# Fermi velocity and density of states near the Fermi level of crystals of two elements

Calculations with PBEsol in the unnamed code provide the Fermi velocity and density of states near the Fermi level of 9 crystals of two elements, which are given in the table below. Structural relaxation was carried out beforehand, with PBE. The column with the mean atomic mass requires no calculation, since it is determined by the formula alone.

```
crystal,structure,mean Fermi velocity (×10⁵ m/s),mean atomic mass (u),DOS within 0.2 eV of the Fermi level (states/eV per atom)
Ni3Ir,R-3m,2.3,92,1.802
Ni2Cu,I4/mmm,2.2,60,1.464
CuPt2,I4/mmm,3.5,151,1.216
CuIr2,I4/mmm,3.6,149,1.007
Co2Cu,I4/mmm,3.4,60,0.964
Fe2Ni,I4/mmm,3.6,57,0.821
Cu3Ir,R-3m,4.6,96,0.601
Cd2Bi,P6/mmm,9.3,145,0.491
Cd2Bi,Fmmm,9.6,145,0.456
```

Of the crystals listed, Ni3Ir has the highest density of states near the Fermi level, 1.802 states/eV per atom, and Cd2Bi (Fmmm) the lowest, 0.456 states/eV per atom. In general, a higher density of states near the Fermi level goes together with a lower Fermi velocity. Ni3Ir and Ni2Cu form an exception: with density of states near the Fermi level values of 1.802 states/eV per atom and 1.464 states/eV per atom, the Fermi velocity of Ni3Ir (2.3 ×10⁵ m/s) is higher than that of Ni2Cu (2.2 ×10⁵ m/s). For the 3 crystals that contain nickel, the density of states near the Fermi level averages 1.362 states/eV per atom, against 0.789 states/eV per atom for the other crystals.